# Table of minimum direct gaps for crystals that contain sodium

For 10 crystals that contain sodium we computed the minimum direct gaps with PBE+rVV10L in VASP, and the results are collected in the table. We did not relax the structures with the same method. They had been relaxed with PBEsol before these calculations. The mean atomic mass is included for reference and is simply worked out from the formula of each crystal.

```
crystal    structure  mean atomic mass (u)  minimum direct gap (eV)
NaAuTe4         P2/c                   122                     0.49
Na2ScAuF6      Fm-3m                    40                     1.08
NaCuI2O6          Pc                    44                     1.19
NaAuO2          Cmcm                    63                     1.61
Na2ScAgF6      Fm-3m                    31                     2.03
NaLiI2O6          Pc                    38                     2.25
Na2ScInF6      Fm-3m                    32                     2.31
NaNbO3           R3m                    33                     3.40
Na2LiScF6      Fm-3m                    21                     6.11
KNaMgF4         I4mm                    23                     6.23
```

There is a tendency in the table: a larger minimum direct gap mostly comes with a lower mean atomic mass. Compare NaAuO2 with Na2ScAuF6. Although NaAuO2 has a larger minimum direct gap (1.61 eV versus 1.08 eV), its mean atomic mass is higher (63 u versus 40 u). The minimum direct gap spans the range from 0.49 eV for NaAuTe4 to 6.23 eV for KNaMgF4. Of the crystals in the table, 3 contain gold. Their mean minimum direct gap is 1.06 eV, while the others have a mean of 3.36 eV. Not all of these crystals need be possible to make. Calculations like these cannot settle that, and some of the structures exist only on paper.